This table holds calculated values of the mean nearest-neighbour distance and band gap for 12 crystals that contain magnesium. The calculations were done in CP2K at the PBE level. The mean atomic mass is simply worked out from the formula, so it is not a result of the calculations.

\begin{tabular}{lrrrr}
\hline
crystal & structure & mean nearest-neighbour distance (Å) & band gap (eV) & mean atomic mass (u) \\
\hline
MgGeC2N4 & C2/m & 1.5069 & 1.0 & 22 \\
MgCdSe2O8 & C2/m & 1.7659 & 2.0 & 35 \\
MgSc2O4 & I4/mmm & 1.8917 & 2.5 & 25 \\
MgTiGeSnO6 & R3 & 2.0121 & 1.1 & 36 \\
Sr2MgWO6 & Fm-3m & 2.1203 & 3.0 & 48 \\
MgScHC & P4/mmm & 2.1536 & 0.0 & 21 \\
MgCu2S2 & P-4m2 & 2.4364 & 0.0 & 43 \\
MgZnCd2S4 & P3m1 & 2.4646 & 1.5 & 55 \\
MgCu3 & Cmmm & 2.6326 & 0.0 & 54 \\
MgZn2Se2S & P-3m1 & 2.6572 & 0.0 & 58 \\
Mg2AuGe & F-43m & 2.9193 & 0.0 & 80 \\
CaMg2Sb2 & P-3m1 & 2.9703 & 0.9 & 66 \\
\hline
\end{tabular}

CaMg2Sb2 has the largest mean nearest-neighbour distance of the table, 2.9703 Å. At the other end is MgGeC2N4, with 1.5069 Å. There is a general tendency for the mean atomic mass to be higher in crystals whose mean nearest-neighbour distance is larger. Compare MgScHC with MgCdSe2O8. Although the mean nearest-neighbour distance of MgScHC (2.1536 Å) is larger than that of MgCdSe2O8 (1.7659 Å), the mean atomic mass of MgScHC (21 u) is lower than that of MgCdSe2O8 (35 u). Although Sr2MgWO6 and MgScHC share nearly the same mean nearest-neighbour distance, 2.1203 Å and 2.1536 Å, they differ clearly in mean atomic mass, which is 48 u for Sr2MgWO6 and 21 u for MgScHC.